Computed ionisation energy, electron affinity and minimum direct gap of films that contain indium

Let's look at 9 films that contain indium. We use SIESTA with optB88-vdW to calculate their ionisation energy, electron affinity and minimum direct gap, and the table sums them up. The geometry comes from another method: we relax each crystal structure with PBEsol before computing anything else.

| crystal | crystal structure | film | ionisation energy (eV) | electron affinity (eV) | minimum direct gap (eV) |
|---|---|---|---|---|---|
| GaIn3N4(010) | Cm | 8.6 Å | 5.488 | 4.9 | 0.59 |
| InAgO2(11-20) | R-3m | 4.9 Å | 5.295 | 4.6 | 0.69 |
| GaInSbP(11-20) | R3m | 8.4 Å | 4.823 | 3.9 | 1.01 |
| GaInSbAs(11-20) | P3m1 | 8.6 Å | 4.958 | 3.9 | 1.08 |
| Ga2InAs3(11-20) | P3m1 | 8.2 Å | 5.026 | 3.9 | 1.14 |
| GaIn2As3(100) | I-4m2 | 4.2 Å | 5.141 | 3.9 | 1.24 |
| AlGa2In2P5(010) | Imm2 | 7.9 Å | 5.350 | 4.2 | 1.50 |
| AlIn2Sb2N(11-20) | P3m1 | 4.1 Å | 5.141 | 3.6 | 1.65 |
| AlIn2As3(100) | I-4m2 | 4.2 Å | 5.211 | 3.6 | 1.68 |

The minimum direct gap runs from 0.59 eV for GaIn3N4(010) up to 1.68 eV for AlIn2As3(100). The table shows a clear tendency. Crystals whose minimum direct gap is larger mostly have an electron affinity that is smaller. Not every pair follows it. AlGa2In2P5(010) has a minimum direct gap of 1.50 eV and GaInSbP(11-20) one of 1.01 eV, but the electron affinity of AlGa2In2P5(010) is 4.2 eV, which is larger than the 3.9 eV of GaInSbP(11-20).